# Band gap and effective hole mass of crystals that contain oxygen

For 8 crystals that contain oxygen I calculated the band gap and effective hole mass with LDA, using SIESTA, and collected the results below. Keep in mind that some of these crystals exist only on paper. Calculations of this kind don't show which ones can be made.

| crystal | structure | band gap (eV) | hole mass (mₑ) |
|---|---|---|---|
| Ba3CaTa2O9 | P-3m1 | 3.19 | 1.323 |
| Mg3Ga2Cl2O5 | I4/mmm | 1.74 | 1.264 |
| SrCaTi2O6 | Amm2 | 1.94 | 1.171 |
| MgCdSn2O6 | R3 | 1.65 | 2.065 |
| BaCaZr2O6 | I-42m | 3.70 | 1.224 |
| Hf2SiGeO8 | C2/m | 1.42 | 1.646 |
| WMoO6 | P4cc | 0.68 | 1.735 |
| TaNO | C2/m | 2.18 | 1.036 |

The band gap runs from 0.68 eV for WMoO6 up to 3.70 eV for BaCaZr2O6. Band gap and effective hole mass tend to move in opposite directions here. The crystals with a larger band gap mostly show a smaller effective hole mass. Compare Ba3CaTa2O9 and SrCaTi2O6: Ba3CaTa2O9 has a band gap of 3.19 eV and SrCaTi2O6 one of 1.94 eV, so Ba3CaTa2O9 has the larger band gap. Its effective hole mass is larger, though: 1.323 mₑ for Ba3CaTa2O9, 1.171 mₑ for SrCaTi2O6. The same thing happens with BaCaZr2O6 and TaNO. With 3.70 eV, BaCaZr2O6 has the larger band gap (against 2.18 eV for TaNO), but its effective hole mass is larger: 1.224 mₑ against 1.036 mₑ. The 3 crystals that contain calcium have a mean band gap of 2.94 eV, the others one of 1.53 eV.